# Bulk modulus and volume per atom across crystals of space group Cc

Using UPET 0.3.1 with PET-MAD-S 1.6, we calculated the bulk modulus and volume per atom of 13 crystals of space group Cc. The table summarises these values.

| crystal | bulk modulus (GPa) | volume per atom (Å³) |
|---|---|---|
| TiWO5 | 110.0 | 11.38 |
| Nb4AsP3 | 166.5 | 16.38 |
| AlAuS3 | 40.7 | 20.45 |
| Li2GeSeS2 | 33.5 | 21.41 |
| AlGaS3 | 37.1 | 21.90 |
| LiPSe2 | 21.3 | 21.91 |
| GaCuTeS | 63.7 | 22.66 |
| Li2GeSe3 | 29.6 | 23.79 |
| InAuSn3 | 54.7 | 25.19 |
| MgZn3Hg2Se6 | 53.0 | 25.44 |
| Cu2HgSiTe3Se | 48.5 | 27.00 |
| MgCd2TeS2 | 50.2 | 27.39 |
| AlGa2Cd3Bi3Te3 | 39.6 | 33.68 |

Knowing the bulk modulus of a crystal here tells us little about its volume per atom. AlGa2Cd3Bi3Te3 has the largest volume per atom of the table, 33.68 Å³. At the other end is TiWO5, with 11.38 Å³.

These calculations are silent on whether the crystals can be made in practice. Several of them may exist only on paper.